Calculated ionisation energy, band gap and electron affinity of films that contain arsenic

For 15 films that contain arsenic, ionisation energy, band gap and electron affinity were calculated with PBE0@PBE using GPAW 26.7.0. The results are given below. Structures used here come from an earlier relaxation with PBEsol.

| crystal | crystal structure | film | ionisation energy (eV) | band gap (eV) | electron affinity (eV) |
|---|---|---|---|---|---|
| Ga5InAs6(010) | Cm | 6.1 Å | 5.71 | 1.419 | 4.29 |
| BAs(110) | zinc blende | 6.8 Å | 5.98 | 1.845 | 4.13 |
| LiAsSe2(010) | Cc | 13.5 Å | 5.81 | 1.728 | 4.09 |
| Al2AsP(11-20) | R3m | 11.8 Å | 6.29 | 2.387 | 3.90 |
| Al6Sb3AsP2(010) | Cm | 18.6 Å | 5.42 | 1.584 | 3.83 |
| Al2GaBSb2As2(010) | Cm | 10.0 Å | 5.73 | 1.909 | 3.82 |
| Al2SbAs(110) | – | 8 Å, Sb at the surface | 5.41 | 1.666 | 3.75 |
| Al2GaAs3(11-20) | P3m1 | 8.0 Å | 6.00 | 2.366 | 3.63 |
| AlGa2AsP2(010) | Cm | 7.8 Å | 6.16 | 2.564 | 3.59 |
| Al2GaIn3As3P3(010) | Cm | 18.4 Å | 5.93 | 2.350 | 3.58 |
| Al3In2As5(100) | Imm2 | 8.3 Å | 5.95 | 2.390 | 3.56 |
| Al2InAsP2(100) | Imm2 | 8.0 Å | 6.23 | 2.696 | 3.54 |
| Al2In2As3P(010) | Cm | 8.2 Å | 5.95 | 2.465 | 3.48 |
| Ga3SbAs2(100) | Imm2 | 4.1 Å | 5.80 | 2.715 | 3.08 |
| In2AsP(11-20) | R3m | 4.2 Å | 5.94 | 2.949 | 2.99 |

The band gap ranges from 1.419 eV for Ga5InAs6(010) to 2.949 eV for In2AsP(11-20). Band gap and electron affinity tend to move in opposite directions here. Crystals with a larger band gap mostly show a smaller electron affinity. Compared with Al6Sb3AsP2(010), BAs(110) has a larger band gap (1.845 eV against 1.584 eV) but a larger electron affinity (4.13 eV against 3.83 eV), contrary to the tendency. Of the crystals listed, 7 contain phosphorus. Their mean band gap is 2.428 eV, against 2.005 eV for the others.